### Calculated minimum direct gaps of crystals that contain sulfur

Calculated values of the minimum direct gaps for 15 crystals that contain sulfur are summarized below. The calculations used PBE as implemented in GPAW. The geometries were taken from a preceding relaxation with PBEsol. The mean atomic mass needs no calculation, since it follows from the chemical formula alone.

```json
[
  {"crystal": "Zr3TiS8", "structure": "Pmm2", "minimum direct gap (eV)": 1.1, "mean atomic mass (u)": 48},
  {"crystal": "ZnCu2GeS4", "structure": "Pmn2_1", "minimum direct gap (eV)": 0.5, "mean atomic mass (u)": 49},
  {"crystal": "Y3AgTeSeS3", "structure": "P-6", "minimum direct gap (eV)": 1.7, "mean atomic mass (u)": 75},
  {"crystal": "Zn3Pb3SeS5", "structure": "P3m1", "minimum direct gap (eV)": 1.3, "mean atomic mass (u)": 88},
  {"crystal": "PtSnS", "structure": "P2_13", "minimum direct gap (eV)": 1.0, "mean atomic mass (u)": 115},
  {"crystal": "Sr2SeS", "structure": "P4/mmm", "minimum direct gap (eV)": 2.3, "mean atomic mass (u)": 72},
  {"crystal": "GaCu2BS4", "structure": "I-4", "minimum direct gap (eV)": 1.9, "mean atomic mass (u)": 42},
  {"crystal": "Zn2SeS", "structure": "P-4m2", "minimum direct gap (eV)": 1.7, "mean atomic mass (u)": 60},
  {"crystal": "Ca2SeS", "structure": "P4/mmm", "minimum direct gap (eV)": 2.1, "mean atomic mass (u)": 48},
  {"crystal": "TiAg4Se2S2", "structure": "P-42_1m", "minimum direct gap (eV)": 1.5, "mean atomic mass (u)": 78},
  {"crystal": "Na2Mg2CS", "structure": "P4mm", "minimum direct gap (eV)": 0.9, "mean atomic mass (u)": 23},
  {"crystal": "Zn2CdHgS4", "structure": "P3m1", "minimum direct gap (eV)": 0.8, "mean atomic mass (u)": 72},
  {"crystal": "Be2HgSeS2", "structure": "Imm2", "minimum direct gap (eV)": 1.3, "mean atomic mass (u)": 60},
  {"crystal": "BiSI", "structure": "Pnma", "minimum direct gap (eV)": 1.8, "mean atomic mass (u)": 123},
  {"crystal": "Zn3HgTe3S", "structure": "Pmm2", "minimum direct gap (eV)": 0.6, "mean atomic mass (u)": 101}
]
```

For these crystals, knowing the minimum direct gap says little about the mean atomic mass. A mean minimum direct gap of 1.7 eV is found for the 7 crystals that contain selenium, compared with 1.1 eV for the rest. Of all entries, Sr2SeS shows the largest minimum direct gap and ZnCu2GeS4 the smallest, at 2.3 eV and 0.5 eV respectively.